Using GPAW, the degree of spin polarisation near the Fermi level and Fermi velocity of 6 crystals that contain titanium were calculated with LDA. The results are set out in the table below. The geometries were not relaxed with the method used here but beforehand with PBEsol.

```
crystal,structure,degree of spin polarisation (%),mean Fermi velocity (×10⁵ m/s)
KTiPI,R3m,73,1.11
KTiPBr,R3m,70,0.97
TiCrCN,R3m,40,2.06
TiVSi,half-Heusler,36,2.85
TiCo2Ni,P4/mmm,24,2.19
TiCu,CsCl type,3,2.17
```

By and large, the degree of spin polarisation near the Fermi level falls as the Fermi velocity rises in this table, so that a higher Fermi velocity usually means a lower degree of spin polarisation near the Fermi level. Compare TiVSi with TiCu. The Fermi velocity of TiVSi is 2.85 ×10⁵ m/s, that of TiCu 2.17 ×10⁵ m/s, and yet the degree of spin polarisation near the Fermi level of TiVSi (36 %) is higher than that of TiCu (3 %).